Listed are 8 crystals that contain calcium with their band gaps, as calculated with LDA+U in VASP. The crystal structures were relaxed beforehand with PBEsol. Mean atomic mass is fixed by the formula and needs no calculation.

| crystal | mean atomic mass (u) | band gap (eV) |
|---|---|---|
| Ca3MnO4 (C2/m) | 30 | 2.387 |
| Ba2SrCaTi4O12 (I4/mmm) | 39 | 2.085 |
| Ca2ZrTiO6 (P4/mmm) | 32 | 2.607 |
| BaCaTi2O6 (P4/mmm) | 37 | 2.091 |
| CaCu2SnSe4 (I-42m) | 75 | 0.618 |
| SrCaHfTiO6 (Pmm2) | 45 | 3.038 |
| Ba2CaTi4PbO12 (I4/mmm) | 45 | 2.138 |
| Ca2CuO3 (Immm) | 32 | 0.000 |

Of the crystals listed, SrCaHfTiO6 has the largest band gap (3.038 eV) and Ca2CuO3 the smallest band gap (0.000 eV). Mean atomic mass and band gap are not clearly related in these crystals. Crystals that contain titanium, 5 in number, average a band gap of 2.392 eV, the others 1.002 eV.